The band gap and mean nearest-neighbour distance of 9 single layers were calculated with PBE+D3(BJ), using GPAW, and are given in the table.

| crystal | band gap (eV) | mean nearest-neighbour distance (Å) |
|---|---|---|
| ZrMoTeO8 | 3.3 | 1.81 |
| Ga6SeS5 | 2.3 | 2.37 |
| W2SeS3 | 1.8 | 2.43 |
| Pt4Te2Se3S3 | 0.1 | 2.49 |
| TaNbSe2S2 | 0.0 | 2.51 |
| Zr2Hf3S10 | 1.1 | 2.55 |
| In2PBr | 0.3 | 2.66 |
| ZrTiBr2 | 0.0 | 2.69 |
| TaWTe4 | 0.0 | 2.74 |

Band gap tends to be smaller where mean nearest-neighbour distance is larger. Compare Zr2Hf3S10 and Pt4Te2Se3S3. Zr2Hf3S10 has a larger mean nearest-neighbour distance (2.55 Å vs 2.49 Å), but its band gap is larger: 1.1 eV vs 0.1 eV. A further exception is In2PBr versus TaNbSe2S2. Despite the larger mean nearest-neighbour distance of In2PBr, 2.66 Å against 2.51 Å, its band gap is larger, 0.3 eV against 0.0 eV.